The Young's modulus and bulk modulus of 9 crystals of four elements were obtained from PBEsol calculations performed with the unnamed plane-wave code and are collected in the table.

```
crystal	Young's modulus (GPa)	bulk modulus (GPa)
ZnCd2HgTe4 (Cm)	42.6	43.31
YCdBrO2 (P2_1/m)	47.2	52.41
Zn2Cd2TeS3 (R3m)	49.6	58.64
AlGaSbP (R3m)	95.0	66.38
AlB2SbAs2 (P3m1)	162.2	95.16
Ba2NbAlO6 (P4/mmm)	271.9	168.79
Na2TaNbO6 (P4/mmm)	283.6	200.18
TiAlWMo (F-43m)	125.7	205.30
TiNb2MoN4 (P3m1)	532.6	329.63
```

Where the bulk modulus is higher, the Young's modulus is mostly higher too. Not every pair fits. For TiAlWMo the bulk modulus is 205.30 GPa and the Young's modulus is 125.7 GPa. For Ba2NbAlO6 they are 168.79 GPa and 271.9 GPa. The Young's modulus of TiAlWMo is lower, although its bulk modulus is higher. Of all entries, TiNb2MoN4 has the highest bulk modulus and ZnCd2HgTe4 the lowest, with 329.63 GPa and 43.31 GPa respectively.